### Calculated longitudinal speed of sound and lattice parameter a for crystals of space group P312

The table lists 7 crystals of space group P312 with their longitudinal speed of sound and lattice parameter a. We calculated these values with r2SCAN, using the unnamed code.

| crystal | longitudinal speed of sound (km/s) | a (Å) |
|---|---|---|
| SrBiSbO6 | 4.898 | 5.43 |
| SrMnWO6 | 5.489 | 5.07 |
| SrMnTeO6 | 6.011 | 5.08 |
| SrMnSeO6 | 6.510 | 4.90 |
| SrMnSO6 | 7.164 | 4.76 |
| NbAl10W | 7.265 | 4.91 |
| Al10WMo | 7.471 | 4.87 |

We observe an inverse trend between the lattice parameter a and the longitudinal speed of sound. Exceptions may occur. Compare SrMnTeO6 with SrMnWO6. The lattice parameter a is larger for SrMnTeO6 (5.08 Å against 5.07 Å). The longitudinal speed of sound is higher for SrMnTeO6 (6.011 km/s against 5.489 km/s). The longitudinal speed of sound decreases monotonically in SrMnSO6 7.164 km/s, SrMnSeO6 6.510 km/s, SrMnTeO6 6.011 km/s, where one element goes down its group. Among these crystals, the longitudinal speed of sound is highest for Al10WMo (7.471 km/s). It is lowest for SrBiSbO6 (4.898 km/s).